The table lists the maximum zone-centre phonon frequency without LO shift, mean nearest-neighbour distance and minimum optical phonon frequency of 12 crystals that contain nickel, calculated with EAM in LAMMPS 22 Jul 2025.

| crystal | max. phonon at Γ, no LO shift (cm⁻¹) | mean nearest-neighbour distance (Å) | min. optical phonon at Γ (cm⁻¹) |
|---|---|---|---|
| ZrNi6Mo (Pmm2) | 316 | 2.4755 | 60.48 |
| Fe2NiPdPt2 (Cm) | 251 | 2.5837 | 73.25 |
| Fe3CoNi5Pt3 (Pmm2) | 279 | 2.5392 | 74.17 |
| CoNi8Pt3 (Pmmm) | 286 | 2.5286 | 76.35 |
| Fe3Ni7Pt2 (Pmmm) | 300 | 2.5044 | 77.36 |
| Ni2Pd (CdI2 type) | 259 | 2.5278 | 83.91 |
| Fe2Co2Ni3 (I4mm) | 304 | 2.5014 | 91.20 |
| Fe3Co4Ni5 (P4/mmm) | 311 | 2.5057 | 105.30 |
| CoNi2Pt (C2/m) | 294 | 2.5045 | 108.34 |
| NiCu (R-3m) | 287 | 2.5097 | 120.38 |
| CoNiPt2 (I-4m2) | 233 | 2.6231 | 125.53 |
| Ta2Ni (antifluorite) | 249 | 2.5319 | 132.78 |

ZrNi6Mo sits at the bottom of the mean nearest-neighbour distance range with 2.4755 Å, and CoNiPt2 at the top with 2.6231 Å. Across the table, a larger mean nearest-neighbour distance generally occurs with a lower maximum zone-centre phonon frequency without LO shift. Compared with Fe3Ni7Pt2, Fe3Co4Ni5 has a larger mean nearest-neighbour distance (2.5057 Å versus 2.5044 Å) and yet a higher maximum zone-centre phonon frequency without LO shift (311 cm⁻¹ versus 300 cm⁻¹).